Here we have 9 crystals that contain niobium. Their density of states near the Fermi level, Fermi velocity, density and mean nearest-neighbour distance were computed with vdW-DF, using SIESTA.

```
crystal  structure  DOS within 0.2 eV of the Fermi level (states/eV per atom)  mean Fermi velocity (×10⁵ m/s)  density (g/cm³)  mean nearest-neighbour distance (Å)
NbMoCN         R3m                                                        0.4                             4.8             7.90                               2.1694
NbW           Cmme                                                        0.7                             5.9            13.15                               2.7843
NbRe          Cmme                                                        0.9                             4.8            13.73                               2.7422
HfNbC2      P4/mmm                                                        0.3                             6.7            10.03                               2.2961
ZrNbN2        P3m1                                                        0.7                             2.8             5.96                               2.0755
ZrNbC2      P4/mmm                                                        0.3                             6.4             6.94                               2.3097
TaNb        P2_1/m                                                        1.5                             4.0            12.16                               2.8688
TiNbCN         R3m                                                        0.4                             5.8             6.37                               2.1884
NbWCN          R3m                                                        0.4                             5.7            11.12                               2.1825
```

The highest density in the table belongs to NbRe (13.73 g/cm³), the lowest to ZrNbN2 (5.96 g/cm³). If you compare crystals two at a time, the one with the higher density mostly also has the larger mean nearest-neighbour distance. The tendency does not hold for NbWCN compared with ZrNbC2. Although the density of NbWCN is higher, at 11.12 g/cm³ against 6.94 g/cm³, its mean nearest-neighbour distance of 2.1825 Å is smaller than the 2.3097 Å of ZrNbC2. If we split the table, the 4 crystals that contain nitrogen average 7.84 g/cm³ in density, the remaining ones 11.20 g/cm³.